**Computed net spin moment per atom and work function across films with (110) faces**

For 10 films with (110) faces, the net spin moment per atom and work function were calculated with PBEsol using GPAW, and the table gives the results.

| crystal | crystal structure | film | net moment per atom (μB) | work function (eV) |
|---|---|---|---|---|
| FeCo2Pt(110) | – | 8 Å, Pt at the surface | 1.64 | 5.3 |
| MnRh2Re(110) | – | 8 Å, Re at the surface | 0.69 | 5.2 |
| BeCoNiGe(110) | F-43m | 5.8 Å | 0.00 | 5.0 |
| Fe2NiPt(110) | Pmmm | 4.2 Å | 1.79 | 5.0 |
| ZnFeNi2(110) | Pmmm | 8.1 Å | 0.90 | 5.0 |
| MnFeRh2(110) | – | 8 Å, Fe at the surface | 1.93 | 4.9 |
| Al3Fe2(110) | – | 7 Å, Fe at the surface | 0.42 | 4.9 |
| MnNiSb(110) | half-Heusler | 8.2 Å | 1.33 | 4.4 |
| FeRu2Pb(110) | Heusler | 6.6 Å | 0.86 | 4.4 |
| MgFeCuMo(110) | P4mm | 3.7 Å | 0.66 | 4.2 |

In this table, the work function and the net spin moment per atom show no clear relation.